# Crystals that contain iridium and their density and volume per atom

The following table gives the density and volume per atom of 8 crystals that contain iridium, as calculated with PBE in the unnamed code. The mean atomic mass required no calculation of the crystal and was obtained from the formula alone.

```
crystal               density (g/cm³)  mean atomic mass (u)  volume per atom (Å³)
Sr4Ir (Pm-3m)                    4.19                108.54                  43.0
Sr4Ir (Im-3m)                    4.43                108.54                  40.7
Ba2Ir (P6/mmm)                   9.12                155.63                  28.4
Ni2Ir (antifluorite)            11.50                103.20                  14.9
KIr3 (Im-3m)                    13.16                153.94                  19.4
IrC (P4/nmm)                    14.43                102.12                  11.8
BeIr2 (fluorite)                16.40                131.15                  13.3
ZnIr2 (P6/mmm)                  16.62                149.94                  15.0
```

In most cases, a larger volume per atom was accompanied by a lower density. This did not hold for ZnIr2 and IrC. The volume per atom of ZnIr2, 15.0 Å³, exceeded that of IrC, 11.8 Å³, but the density of ZnIr2 was higher, at 16.62 g/cm³ against 14.43 g/cm³. Because the mean atomic mass of ZnIr2 (149.94 u) exceeded that of IrC (102.12 u), ZnIr2 had the higher density in spite of its larger volume per atom. The volume per atom was largest for Sr4Ir (Pm-3m), at 43.0 Å³, and smallest for IrC, at 11.8 Å³.